# Crystals that contain gold and their density and mean nearest-neighbour distance

In this section we compare 17 crystals that contain gold. With PBE+D3(BJ) in VASP, we calculate their density and mean nearest-neighbour distance, which the table lists. Unlike the other columns, the mean atomic mass is not a calculated result but follows from the formula.

```
crystal      structure  density (g/cm³)  mean atomic mass (u)  mean nearest-neighbour distance (Å)
AgAuBr2O8          R3m             3.15                 49.39                                 1.76
ScAuO2            P4mm             8.30                 68.48                                 2.15
Ba2InAuCl8        P4mm             4.15                 72.50                                 2.72
AlAuSeS            R3m             6.03                 83.75                                 2.33
AlAuSeS           P3m1             5.98                 83.75                                 2.34
AuSbBr2F2         P4mm             6.67                 86.09                                 2.51
AlAuBr4           Cmmm             5.48                 90.59                                 2.55
GaAuSeS             Cm             7.34                 94.43                                 2.41
AuSbPCl           P3m1             6.68                 96.29                                 2.46
AlAuTeSe          Pmm2             7.54                107.63                                 2.65
AuSbPI            P3m1             7.17                119.15                                 2.55
AlAuI4            R-3m             6.53                121.93                                 2.90
GaAuTe2          P-6m2             6.92                130.47                                 2.72
In4Au3Sn          P4mm            11.06                146.11                                 2.99
In2AgAu2          P3m1            12.00                146.29                                 2.95
AuI           P4_2/ncm             8.56                161.94                                 2.64
In2Au3SnBi3       P3m1            11.00                174.02                                 2.89
```

Most crystals follow one pattern here: the higher the mean atomic mass, the higher the density. The trend breaks for AlAuI4 and ScAuO2. Although the mean atomic mass of AlAuI4 is higher (121.93 u, compared with 68.48 u for ScAuO2), the density of AlAuI4 is lower (6.53 g/cm³, compared with 8.30 g/cm³). In AlAuI4 the atoms are heavier than in ScAuO2, but they also have more room, at 31.0 Å³ per atom against 13.7 Å³. Density is mean atomic mass divided by volume per atom, so the larger volume makes AlAuI4 the less dense of the two.